## Table of crystals of three elements with mean nearest-neighbour distance, formation energy and density

We calculate mean nearest-neighbour distance, formation energy and density for 8 crystals of three elements with PET-OMat-S, running UPET, and list the results below. The column of mean atomic mass comes from the chemical formula alone.

```
crystal           mean atomic mass (u)  mean nearest-neighbour distance (Å)  formation energy (eV/atom)  density (g/cm³)
Al4GaN5 (R3m)                    24.77                               1.9086                      -1.256            3.783
Al3In2N5 (R3m)                   38.06                               1.9460                      -0.740            4.975
Mg2SbBr (P-6m2)                  62.57                               2.8666                      -0.682            3.390
Y2AlNi2 (Immm)                   64.44                               2.6661                      -0.557            5.678
Ga6AsP5 (Pmm2)                   54.01                               2.3910                      -0.402            4.206
NiPdGe2 (P2_1/m)                 77.59                               2.4212                      -0.355            8.485
InCuTe2 (I-42d)                 108.39                               2.6678                      -0.282            5.774
InCu2Ag (P-6m2)                  87.45                               2.5622                       0.182            7.897
```

The table shows the formation energy mostly following the mean atomic mass: higher mean atomic mass, higher formation energy. Not every pair follows the pattern. For Mg2SbBr and Ga6AsP5, the mean atomic masses are 62.57 u and 54.01 u, so Mg2SbBr has the higher mean atomic mass, yet the formation energies are -0.682 eV/atom and -0.402 eV/atom, and the formation energy of Mg2SbBr is the lower one. Among these crystals, 3 contain aluminium. Their formation energy averages -0.851 eV/atom, while the rest average -0.308 eV/atom.